Below are calculated values of Young's modulus, mean nearest-neighbour distance and density for 11 crystals that contain iron. All calculations used EAM in LAMMPS 22 Jul 2025.

```
crystal      structure  Young's modulus (GPa)  mean nearest-neighbour distance (Å)  density (g/cm³)
Fe2CoNi2Pt3       Pmm2                 135.54                                 2.54            14.82
FeCoPd4             Cm                 141.49                                 2.62            10.85
Fe2CoNi5          Pmmm                 175.86                                 2.50             8.66
Fe3Co2Ni7         Pmm2                 173.19                                 2.50             8.65
FeCo2Ni3          P4mm                 177.66                                 2.50             8.73
Fe3CoPt2          P3m1                 124.20                                 2.52            13.60
FeCo4           I4/mmm                 142.72                                 2.51             8.62
FeNi6Pd         P4/mmm                 174.42                                 2.50             9.25
FeCo2Ni         P4/mmm                 153.35                                 2.51             8.61
FeCoNi            P2/m                 150.05                                 2.50             8.57
Fe3Co7            Amm2                 138.77                                 2.51             8.60
```

Sorting by mean nearest-neighbour distance shows a tendency: a larger mean nearest-neighbour distance is usually paired with a lower Young's modulus. Compare FeCoPd4 and Fe3CoPt2. The mean nearest-neighbour distance is 2.62 Å for FeCoPd4 and 2.52 Å for Fe3CoPt2, and the Young's modulus is 141.49 GPa for FeCoPd4 and 124.20 GPa for Fe3CoPt2. The crystal with the larger mean nearest-neighbour distance thus has the higher Young's modulus, against the tendency. Mean Young's modulus: 162.87 GPa for the 7 crystals that contain nickel, 136.80 GPa for the rest.